Listed: basal-plane thermal expansion coefficient at 300 K and basal-plane lattice thermal conductivity at 300 K of 18 crystals that contain indium, computed with PBEsol in VASP.

```
crystal            basal-plane thermal expansion coefficient at 300 K (×10⁻⁶/K)  basal-plane lattice thermal conductivity at 300 K (W/(m K))
KInSe2 (I4/mcm)                                                              34                                                         0.91
RbInTe2 (I4/mcm)                                                             33                                                         0.69
KInTe2 (I4/mcm)                                                              32                                                         0.79
AlIn2N3 (P-3m1)                                                              11                                                         7.24
Sc2GaInN4 (R-3m)                                                             10                                                         7.92
Sc2InN3 (I4/mmm)                                                              9                                                        18.51
YSc2InN4 (R-3m)                                                               9                                                        10.85
ScAlInN3 (P3m1)                                                               9                                                         9.70
Sc2AlInN4 (R-3m)                                                              9                                                        10.73
Sc2InN3 (P-3m1)                                                               9                                                        13.54
GaInBP3 (P3m1)                                                                8                                                         8.81
GaInO3 (P6_3/mmc)                                                             7                                                        21.85
Ga2InP3 (P3m1)                                                                5                                                        40.35
GaIn2P3 (P3m1)                                                                5                                                        34.86
Ga2InN3 (P3m1)                                                                5                                                        81.17
InCuO2 (P6_3/mmc)                                                             5                                                        21.81
InP (wurtzite)                                                                4                                                        58.46
InAlSb2 (P3m1)                                                                4                                                        12.92
```

The highest basal-plane lattice thermal conductivity at 300 K is found for Ga2InN3 (81.17 W/(m K)), the lowest for RbInTe2 (0.69 W/(m K)). Where the basal-plane thermal expansion coefficient at 300 K is larger, the basal-plane lattice thermal conductivity at 300 K is usually lower. Compare GaInO3 (basal-plane thermal expansion coefficient at 300 K 7 ×10⁻⁶/K, basal-plane lattice thermal conductivity at 300 K 21.85 W/(m K)) with InAlSb2 (basal-plane thermal expansion coefficient at 300 K 4 ×10⁻⁶/K, basal-plane lattice thermal conductivity at 300 K 12.92 W/(m K)). GaInO3 has the larger basal-plane thermal expansion coefficient at 300 K, yet the higher basal-plane lattice thermal conductivity at 300 K. One more exception concerns Sc2InN3 (I4/mmm) and GaInBP3. The basal-plane thermal expansion coefficient at 300 K is larger for Sc2InN3 (I4/mmm) (9 ×10⁻⁶/K) than for GaInBP3 (8 ×10⁻⁶/K), while the basal-plane lattice thermal conductivity at 300 K of Sc2InN3 (I4/mmm) (18.51 W/(m K)) is higher than that of GaInBP3 (8.81 W/(m K)). Averaged over the 4 crystals that contain phosphorus, the basal-plane lattice thermal conductivity at 300 K is 35.62 W/(m K). Over the remaining crystals it is 15.62 W/(m K).